**Crystals of two elements: Poisson's ratio and density of states near the Fermi level**

For 11 crystals of two elements we calculated Poisson's ratio and density of states near the Fermi level with PBEsol, using Quantum ESPRESSO, and collected the results in the table.

| crystal | Poisson's ratio | DOS within 0.2 eV of the Fermi level (states/eV per atom) |
|---|---|---|
| Si7C (P-43m) | 0.24 | 0.060 |
| LaPd3 (Cu3Au type) | 0.32 | 0.249 |
| NaAg2 (cubic Laves) | 0.29 | 0.277 |
| Pt3Sn (Cu3Au type) | 0.36 | 0.295 |
| ZrAs (P6_3/mmc) | 0.27 | 0.301 |
| LiPd (CsCl type) | 0.32 | 0.343 |
| ZrAs (rock salt) | 0.28 | 0.493 |
| YSe (rock salt) | 0.33 | 0.494 |
| Co2P (antifluorite) | 0.29 | 0.509 |
| Nb3Os (Pm-3n) | 0.33 | 0.660 |
| MnSi (CsCl type) | 0.29 | 0.950 |

Pt3Sn tops the table in Poisson's ratio with 0.36, while Si7C comes last with 0.24. The densities of states near the Fermi level do not follow the Poisson's ratios in any recognisable pattern.